Minimum optical phonon frequency, density and band gap, calculated for crystals of space group Pmn2_1 that contain oxygen

Using PBEsol in the unnamed code, the minimum optical phonon frequency, density and band gap were calculated for 16 crystals of space group Pmn2_1 that contain oxygen, and the results are tabulated below.

\begin{tabular}{lrrr}
\hline
crystal & min. optical phonon at Γ (cm⁻¹) & density (g/cm³) & band gap (eV) \\
\hline
SiGeO4 & 177.8 & 5.3 & 2.90 \\
GaHO2 & 151.1 & 5.4 & 3.38 \\
Li3VO4 & 138.8 & 2.7 & 4.05 \\
YHO2 & 113.6 & 4.5 & 4.95 \\
ZrGeO4 & 112.2 & 5.7 & 1.97 \\
InHO2 & 100.8 & 6.2 & 1.98 \\
TiGeO4 & 98.5 & 5.2 & 1.65 \\
LuHO2 & 82.6 & 8.1 & 4.38 \\
VSnO4 & 47.3 & 5.3 & 0.00 \\
NbCrO4 & 44.8 & 5.0 & 0.00 \\
NbVO4 & 38.3 & 4.9 & 0.00 \\
PbSO4 & 30.4 & 5.6 & 4.05 \\
TiWO5 & 23.5 & 5.7 & 0.91 \\
YTaO4 & 19.0 & 4.3 & 4.42 \\
LuTaO4 & 17.9 & 5.5 & 4.35 \\
LaTaO4 & 14.6 & 4.4 & 4.01 \\
\hline
\end{tabular}

- The minimum optical phonon frequency of SiGeO4 is the highest in the table, at 177.8 cm⁻¹, and that of LaTaO4 the lowest, at 14.6 cm⁻¹.
- In this table the density and the minimum optical phonon frequency show no clear relation.
- With density values of 5.7 g/cm³ and 5.6 g/cm³, ZrGeO4 and PbSO4 are nearly matched, while their minimum optical phonon frequency values of 112.2 cm⁻¹ and 30.4 cm⁻¹ are not.
- Splitting the table, the 3 crystals that contain tantalum give a mean minimum optical phonon frequency of 17.2 cm⁻¹, and the rest give 89.2 cm⁻¹.

Measured band gaps are usually larger than those calculated with PBEsol.